# Crystals of three elements compared by minimum direct gaps

For 18 crystals of three elements, the table gives the minimum direct gaps as calculated with HSE06@PBE in GPAW. Before these calculations, we relax the crystal structures with PBE. The formula gives the mean atomic mass directly, independent of the calculations.

```
crystal,structure,mean atomic mass (u),minimum direct gap (eV)
KCaF3,cubic perovskite,27.2,8.446
Zr2GeO6,C222,39.0,6.281
Zr3HfO8,P-42m,48.3,6.241
HfSiO4,P-3m1,45.1,5.470
InI3O9,P6_3,49.2,4.821
Hf3SiO8,C2/m,57.6,4.518
Y2SO2,P-3m1,48.4,4.387
K3ICl2,P-6m2,52.5,4.285
HfPbO3,R3m,86.7,4.101
HfGeO4,P2_1/c,52.5,4.080
La5AlO9,P3m1,57.7,4.024
MgCd2Br6,P-3m1,80.9,3.153
BaPSe3,P2_1/c,81.0,3.080
HfPbS3,Pnma,96.4,2.422
Zr5SiN8,R-3m,42.6,2.206
ZnCdSe2,R3m,83.9,1.425
Zn4Te3Se,P3m1,90.4,1.358
Zn3HgSe4,P3m1,89.1,0.978
```

Of all entries, KCaF3 shows the largest minimum direct gap (8.446 eV), while Zn3HgSe4 shows the smallest minimum direct gap (0.978 eV). Where the mean atomic mass is higher, the minimum direct gap tends to be smaller. Compare Hf3SiO8 and Zr5SiN8. The mean atomic mass of Hf3SiO8 is higher, 57.6 u against 42.6 u, but its minimum direct gap is larger: 4.518 eV against 2.206 eV. Splitting the table, we find a mean minimum direct gap of 1.254 eV among the 3 crystals that contain zinc and 4.501 eV among the remaining ones.